This table covers 14 films that contain oxygen. Listed are band gap, ionisation energy and electron affinity, calculated at the HSE06 level with the unnamed plane-wave code. Geometries come from an earlier relaxation with PBEsol.

| crystal | crystal structure | film | band gap (eV) | ionisation energy (eV) | electron affinity (eV) |
|---|---|---|---|---|---|
| Li2ScInO4(100) | I-4m2 | 8.5 Å | 3.971 | 6.087 | 2.116 |
| SrO2(100) | – | 10 Å, O at the surface | 3.997 | 5.106 | 1.109 |
| Gd2O3(11-20) | P-3m1 | 7.4 Å | 3.679 | 4.943 | 1.263 |
| LaBiO4(001) | – | 10 Å, O at the surface | 1.918 | 6.754 | 4.835 |
| Cu4SeO(110) | P-43m | 13.2 Å | 1.419 | 5.870 | 4.452 |
| Sr2SO3(100) | – | 10 Å, S at the surface | 3.249 | 5.953 | 2.704 |
| Sr2Ca2Bi2O(100) | Imm2 | 9.6 Å | 0.608 | 3.163 | 2.555 |
| Sc2O3(10-11) | P-3m1 | 10.3 Å | 1.506 | 3.095 | 1.589 |
| ZrTiO4(001) | P2/c | 7.6 Å | 4.039 | 7.084 | 3.046 |
| TiO2(110) | I4_1/amd | 12.0 Å | 3.797 | 7.787 | 3.990 |
| LuGaO3(001) | C2/m | 17.9 Å | 3.268 | 7.357 | 4.089 |
| LiGeBO4(100) | I-4 | 4.5 Å | 3.929 | 8.477 | 4.548 |
| GeO2(0001) | P3_121 | 9.5 Å | 5.202 | 9.536 | 4.334 |
| SrCaTi2O6(100) | I-42m | 8.1 Å | 4.042 | 7.159 | 3.117 |

LaBiO4(001) has the largest electron affinity, 4.835 eV, and SrO2(100) the smallest, 1.109 eV. In most pairs of crystals, the one with the larger electron affinity also has the higher ionisation energy.

LaBiO4(001) and TiO2(110) run against this tendency. LaBiO4(001) has the larger electron affinity, 4.835 eV against 3.990 eV, yet its ionisation energy is lower: 6.754 eV against 7.787 eV. Cu4SeO(110) and ZrTiO4(001) also break the tendency. Cu4SeO(110) has the larger electron affinity of the two, 4.452 eV against 3.046 eV, but its ionisation energy of 5.870 eV is lower than the 7.084 eV of ZrTiO4(001).